**Table of Fermi velocity and density of states near the Fermi level: crystals that contain tin**

This memo covers 9 crystals that contain tin. Their Fermi velocity and density of states near the Fermi level were calculated with VASP 6.6.1 using revTPSS, and the results are tabulated below. The crystal structures were relaxed beforehand with PBEsol.

```
crystal   structure  mean Fermi velocity (×10⁵ m/s)  DOS within 0.2 eV of the Fermi level (states/eV per atom)
SiSn      rock salt                           13.12                                                      0.518
Si2SnC         Pmm2                            8.56                                                      0.243
PdPtSnSb       P3m1                            7.20                                                      0.439
LuPd2Sn     Heusler                            5.76                                                      0.428
YPd2Sn      Heusler                            5.07                                                      0.496
ScPd2Sn     Heusler                            5.05                                                      0.466
Ca2SnSb        Amm2                            4.94                                                      0.542
CdSnSb2         R3m                            4.73                                                      0.205
Nb2SnS         Imm2                            3.50                                                      0.409
```

The Fermi velocity and the density of states near the Fermi level do not appear to be related in any consistent way here. For density of states near the Fermi level, the extremes are Ca2SnSb at 0.542 states/eV per atom and CdSnSb2 at 0.205 states/eV per atom, the former being the highest and the latter the lowest in the table.